Crystals of space group P4/mmm that contain oxygen: calculated Debye temperature and longitudinal speed of sound

Below are Debye temperature and longitudinal speed of sound for 11 crystals of space group P4/mmm that contain oxygen. All numbers come from MACE-MPA-0 calculations run in MACE 0.3.16.

```
crystal     elastic Debye temperature (K)  longitudinal speed of sound (km/s)
CaSnSO2                               419                                5.65
Nd2TiAlO6                             554                                6.88
NaCuO                                 404                                5.19
Ba2TaFeO6                             460                                5.87
SrCuO2                                463                                5.87
ErBi2ClO4                             249                                3.64
K2TaVO6                               651                                7.73
MnCd3O4                               359                                5.19
RbScHf2O6                             448                                5.97
Lu2ScAlO6                             549                                6.49
Ba2SrZr3O9                            519                                6.84
```

The Debye temperature mostly follows the longitudinal speed of sound: the higher the one, the higher the other, with some exceptions. Compare RbScHf2O6 with SrCuO2. The longitudinal speed of sound of RbScHf2O6 is 5.97 km/s, that of SrCuO2 5.87 km/s, and yet the Debye temperature of RbScHf2O6 (448 K) is lower than that of SrCuO2 (463 K). At 651 K, the Debye temperature of K2TaVO6 is the highest in the set, while ErBi2ClO4 sits at the bottom with 249 K.